The table lists the elastic constant C33, elastic constant C12, elastic constant C13 and lattice parameter a of 8 crystals of space group P4/nmm. The values were calculated with LDA in CP2K 2026.2.

| crystal | C33 (GPa) | C12 (GPa) | C13 (GPa) | a (Å) |
|---|---|---|---|---|
| SnO | 47 | 89 | 13.7 | 3.7747 |
| BiIO | 31 | 46 | 18.8 | 3.9733 |
| BiBrO | 40 | 67 | 32.6 | 3.9162 |
| BiClO | 79 | 78 | 47.7 | 3.8807 |
| ZrSnTe | 193 | 75 | 51.6 | 4.0129 |
| ZrSiTe | 44 | 51 | 52.1 | 3.6950 |
| ZrGeTe | 101 | 68 | 82.7 | 3.8211 |
| ZrSiS | 258 | 85 | 86.0 | 3.4953 |

The elastic constant C33 and the elastic constant C12 tend to rise together. A higher elastic constant C33 usually goes with a higher elastic constant C12. ZrSnTe and SnO are an exception. ZrSnTe has the higher elastic constant C33 (193 GPa against 47 GPa). Yet its elastic constant C12 is lower, at 75 GPa against 89 GPa. Going down the group gives the series BiClO 78 GPa, BiBrO 67 GPa, BiIO 46 GPa. The elastic constant C12 drops at every step.